# Formation energy and density of states near the Fermi level of crystals of space group Pm

This table gives formation energy and density of states near the Fermi level for 17 crystals of space group Pm. They were computed in GPAW at the PBEsol level. Mean atomic masses come from the formulas, not from the calculations.

```
crystal       formation energy (eV/atom)  DOS within 0.2 eV of the Fermi level (states/eV per atom)  mean atomic mass (u)
CdCo3O4                            -0.64                                                       0.75                 44.15
Al2CoNi                            -0.32                                                       0.65                 42.90
Co3NiC2                             0.05                                                       0.61                 43.25
ZrTi2CoSi4                         -0.64                                                       0.60                 44.78
TiAl4CoNi2                         -0.30                                                       0.59                 41.51
FeNiP2Br2                          -0.28                                                       0.53                 56.05
MnAl5Co2NiPt                       -0.60                                                       0.50                 56.15
ZrCoNi2Si4                         -0.55                                                       0.45                 47.49
In4Ag3Sb                            0.02                                                       0.35                113.08
InCuAgSn                            0.05                                                       0.35                101.24
Al4Pt3Ir                           -0.84                                                       0.33                110.67
Ni3PdSiGe3                         -0.44                                                       0.31                 66.06
Pt3IrSi3Ge                         -0.67                                                       0.24                116.79
NiPdIr2Ge4                         -0.41                                                       0.23                105.01
Pt3IrSi4                           -0.75                                                       0.23                111.22
TiWO5                              -2.47                                                       0.09                 44.53
SiGe3Sn4                            0.05                                                       0.03                 90.10
```

The highest density of states near the Fermi level in the table belongs to CdCo3O4, at 0.75 states/eV per atom, and the lowest to SiGe3Sn4, at 0.03 states/eV per atom. Where the density of states near the Fermi level is higher, the mean atomic mass is mostly lower.

Compare In4Ag3Sb and TiWO5: the density of states near the Fermi level is 0.35 states/eV per atom for In4Ag3Sb and 0.09 states/eV per atom for TiWO5, while the mean atomic mass is 113.08 u and 44.53 u. So the crystal with the higher density of states near the Fermi level here has the higher mean atomic mass. Averaged over the 7 crystals that contain cobalt, the density of states near the Fermi level is 0.59 states/eV per atom. For the rest it is 0.27 states/eV per atom.